**Crystals of three elements: volume per atom and elastic constant C12**

For 11 crystals of three elements, the volume per atom and elastic constant C12 were calculated with Stillinger-Weber using LAMMPS 22 Jul 2025, and the results are given below. The mean atomic mass was not a result of the calculations. It followed directly from the formula.

```
crystal           mean atomic mass (u)  volume per atom (Å³)  C12 (GPa)
ZnCd7Te8 (P3m1)                  117.1                 33.19         32
Hg6Te5S (P-4m2)                  156.1                 32.10         31
Zn2HgTe3 (P3m1)                  119.0                 30.04         38
Zn6Te5Se (P3m1)                   92.4                 27.38         44
Zn2TeSe (R3m)                     84.3                 25.64         62
CdHg2S3 (I-4m2)                  101.6                 25.03         38
Cd4HgS5 (I-4)                     81.1                 24.89         38
Zn3TeS2 (R3)                      64.6                 22.92         81
ZnHgS2 (P6_3mc)                   82.5                 22.32         67
Zn3Se2S (I-4m2)                   64.4                 21.89         50
Zn2CdS3 (P6_3mc)                  56.6                 21.35         57
```

As a tendency, the elastic constant C12 was lower for crystals with a higher mean atomic mass. Against this tendency, the elastic constant C12 of ZnHgS2 (67 GPa) was higher than that of Zn3Se2S (50 GPa), even though its mean atomic mass was higher (82.5 u against 64.4 u). Zn3TeS2 and Zn3Se2S had nearly the same mean atomic mass (64.6 u and 64.4 u), but their elastic constant C12 differed clearly (81 GPa against 50 GPa).